**Calculated ionisation energy and minimum direct gap of films that contain antimony**

Here the ionisation energy and minimum direct gap of 14 films that contain antimony are shown. Each value was calculated in Quantum ESPRESSO 7.5, with PBEsol as the method.

| crystal | crystal structure | film | ionisation energy (eV) | minimum direct gap (eV) |
|---|---|---|---|---|
| Sb2TeSeS(010) | P2_1/m | 4.1 Å | 5.3 | 1.71 |
| In3SbPN(11-20) | P3m1 | 8.1 Å | 4.6 | 0.31 |
| KSbF6(001) | Fm-3m | 13.6 Å | 9.6 | 5.29 |
| Al2B2SbAs3(010) | Cm | 9.3 Å | 4.9 | 0.61 |
| SbTe(10-10) | P-3m1 | 5.0 Å | 4.6 | 0.51 |
| Ge2Sb2Te5(010) | Cm | 12.0 Å | 4.5 | 0.37 |
| BaCd2Sb2(10-11) | P-3m1 | 7.3 Å | 3.8 | 0.85 |
| AlIn4Sb5(100) | Imm2 | 4.6 Å | 4.9 | 1.23 |
| Ge2BiSbTe5(010) | Cm | 6.1 Å | 4.5 | 0.80 |
| Al5Sb2P3(100) | I-4m2 | 4.1 Å | 5.0 | 1.13 |
| GaInSbP(11-20) | R3m | 8.5 Å | 4.9 | 1.05 |
| GeSb2Se4(11-20) | R-3m | 3.9 Å | 5.2 | 1.28 |
| LiSbBr2F2(100) | Pmn2_1 | 3.9 Å | 6.8 | 3.03 |
| Ga2In2SbAs3(010) | Cm | 10.6 Å | 4.8 | 0.62 |

As a rule, crystals with a higher ionisation energy are seen to have a larger minimum direct gap as well, although there are exceptions. The trend does not hold everywhere. Compared with BaCd2Sb2(10-11), In3SbPN(11-20) has a higher ionisation energy (4.6 eV against 3.8 eV), but its minimum direct gap is smaller (0.31 eV against 0.85 eV).